# Density of states near the Fermi level and Fermi velocity of crystals that contain palladium

The density of states near the Fermi level and Fermi velocity shown below were not measured but calculated, with WC in FLEUR MaX-R8.1, for 14 crystals that contain palladium. The structures used here were not relaxed with the same method but had been relaxed beforehand with PBE. One column needs no calculation at all: the mean atomic mass comes straight from the formula of each crystal.

| crystal | structure | DOS within 0.2 eV of the Fermi level (states/eV per atom) | mean atomic mass (u) | mean Fermi velocity (×10⁵ m/s) |
|---|---|---|---|---|
| PdPtSi2 | P4/mmm | 0.37 | 89.4 | 8.108 |
| Al2Pd | antifluorite | 0.39 | 53.5 | 10.577 |
| PdSb | NiAs type | 0.47 | 114.1 | 7.692 |
| Pd2SiGe | P4/mmm | 0.50 | 78.4 | 6.351 |
| Pd2TeSe | P-6m2 | 0.55 | 104.9 | 5.014 |
| Ta2AuPd | Pmmm | 0.62 | 166.3 | 5.500 |
| NiPdSi | half-Heusler | 0.66 | 64.4 | 4.738 |
| PdSb | P6_3/mmc | 0.69 | 114.1 | 6.319 |
| MnCoNiPd | Pmm2 | 0.79 | 69.7 | 2.855 |
| MnCoPd2 | Pmmm | 0.84 | 81.7 | 3.051 |
| MnFeNiPd | Pmmm | 1.04 | 69.0 | 2.875 |
| CoNiPdPt | P4mm | 1.17 | 104.8 | 3.211 |
| FeCoPd | P3m1 | 1.18 | 73.7 | 2.464 |
| Ni2PdPt | R-3m | 1.57 | 104.7 | 2.847 |

There is a clear inverse trend between the Fermi velocity and the density of states near the Fermi level. On the whole, the crystals with a higher Fermi velocity show a lower density of states near the Fermi level. We should not expect the rule to hold for every pair. For CoNiPdPt and MnCoNiPd, the Fermi velocity values are 3.211 ×10⁵ m/s and 2.855 ×10⁵ m/s, so CoNiPdPt has the higher one, but the density of states near the Fermi level values are 1.17 states/eV per atom and 0.79 states/eV per atom, and the density of states near the Fermi level of CoNiPdPt is higher. Among the crystals listed, 5 contain nickel. Their density of states near the Fermi level averages 1.05 states/eV per atom, compared with 0.62 states/eV per atom for the others. Two crystals can be alike in one property and quite different in another. MnCoNiPd and Ni2PdPt have nearly the same Fermi velocity, 2.855 ×10⁵ m/s and 2.847 ×10⁵ m/s, but their density of states near the Fermi level differs clearly, at 0.79 states/eV per atom and 1.57 states/eV per atom. Reading down the column, we find that the density of states near the Fermi level is highest for Ni2PdPt, at 1.57 states/eV per atom, and lowest for PdPtSi2, at 0.37 states/eV per atom.